## Crystals that contain vanadium, band gaps

Values for band gaps of 14 crystals that contain vanadium come from HSE06 calculations run in VASP 6.6.1. All structures had been relaxed with PBE+D3(BJ) before these runs. The mean atomic mass column is taken from the formula, not calculated.

```
crystal    structure  mean atomic mass (u)  band gap (eV)
VPt2Te6         C2/m                 134.1           0.00
HfVS4          P-3m1                  59.6           0.00
V2O5            Pmmn                  26.0           3.32
VInP2I2           Pm                  80.3           0.31
TaVSe5            Pm                  89.5           0.72
TaVO5         P2_1/m                  44.6           3.26
VCl2            C2/m                  40.6           4.13
VTe2       CdI2 type                 102.0           0.00
TaVWMoO11        R3m                  45.8           2.46
VSe2       CdI2 type                  69.6           0.00
VOF3            Pnc2                  24.8           3.50
ZrVS4          P-3m1                  45.1           0.00
V2O5             P-1                  26.0           3.21
VAlSe4          P2/m                  65.6           0.00
```

Crystals with a higher mean atomic mass mostly have a smaller band gap. An exception: TaVSe5 has a higher mean atomic mass than ZrVS4 (89.5 u, 45.1 u), and still its band gap is larger (0.72 eV, 0.00 eV). Another exception is VInP2I2 against HfVS4. The mean atomic mass of VInP2I2 is higher, 80.3 u against 59.6 u, but its band gap of 0.31 eV is larger than the 0.00 eV of HfVS4. Averaged over the 5 crystals that contain oxygen, the band gap is 3.15 eV, against 0.57 eV for the rest. TaVO5 and ZrVS4 have nearly the same mean atomic mass (44.6 u, 45.1 u) but clearly different band gap: 3.26 eV vs 0.00 eV.